Here 14 selenium-doped crystals that contain nitrogen are set out with their maximum gap near the Fermi level and change in volume per atom. None of these figures is measured: each was computed with r2SCAN in the unnamed code.

```
crystal    crystal structure                      defect  max. gap near the Fermi level (eV)  change in volume (%)
Sc2AlN3               P4/mmm  Se-doped, cell of 48 atoms                                0.65                 5.576
Zn2PN3                Cmc2_1  Se-doped, cell of 36 atoms                                1.29                 4.746
CN                      Pnnm  Se-doped, cell of 64 atoms                                1.58                 3.535
Mg2AsN3               Cmc2_1  Se-doped, cell of 48 atoms                                1.60                 3.995
SiN2                    Pa-3  Se-doped, cell of 48 atoms                                2.51                 2.650
ZnCN2                  I-42d  Se-doped, cell of 32 atoms                                1.28                 5.010
GaN                 wurtzite  Se-doped, cell of 36 atoms                                0.66                 2.202
Sc2GaInN4               P3m1  Se-doped, cell of 32 atoms                                1.33                 4.920
GeN2                    Pa-3  Se-doped, cell of 24 atoms                                1.57                10.880
ZnGaNO                Pca2_1  Se-doped, cell of 32 atoms                                1.54                 5.670
InN                 wurtzite  Se-doped, cell of 48 atoms                                0.36                 0.235
LaY4N5                  R-3m  Se-doped, cell of 30 atoms                                0.60                 3.708
Ba3ZnN2O              P4/mmm  Se-doped, cell of 28 atoms                                0.63                 4.665
BN                  wurtzite  Se-doped, cell of 48 atoms                                1.68                 5.462
```

Setting the maximum gap near the Fermi level against the change in volume per atom, we find no consistent pattern in these crystals. No crystal in the table exceeds the maximum gap near the Fermi level of Se-doped SiN2, which is 2.51 eV, and none falls below that of Se-doped InN, which is 0.36 eV. With maximum gaps near the Fermi level of 1.58 eV and 1.57 eV, Se-doped CN and Se-doped GeN2 are close in maximum gap near the Fermi level. Their changes in volume per atom, however, are 3.535 % and 10.880 % respectively.